### Computed values of minimum direct gaps for crystals with the zinc-blende structure

The following table gives 11 crystals with the zinc-blende structure together with their minimum direct gaps, as obtained from HSE03 calculations run in VASP. Keep in mind that a different method, r2SCAN, was used to relax the crystal structures before these calculations were done. The column with the mean atomic mass follows from the formula alone, not from the calculations.

```
crystal  mean atomic mass (u)  minimum direct gap (eV)
InSb                      118                      0.2
HgS                       116                      0.2
TiGe                       60                      0.6
CdTe                      120                      1.3
SnC                        65                      1.4
CdS                        72                      1.9
AgI                       117                      2.3
SiGe                       50                      2.4
BAs                        43                      3.9
AlP                        29                      3.9
MgS                        28                      4.3
```

If you sort the table by minimum direct gap, you will find that a larger minimum direct gap generally means a lower mean atomic mass. One exception is worth pointing out: AgI has a larger minimum direct gap than TiGe (2.3 eV against 0.6 eV), but its mean atomic mass is higher, 117 u compared with 60 u. We see a further exception when CdTe is compared with HgS. Here CdTe has the larger minimum direct gap, 1.3 eV against 0.2 eV for HgS. Its mean atomic mass, however, is higher: 120 u for CdTe and 116 u for HgS.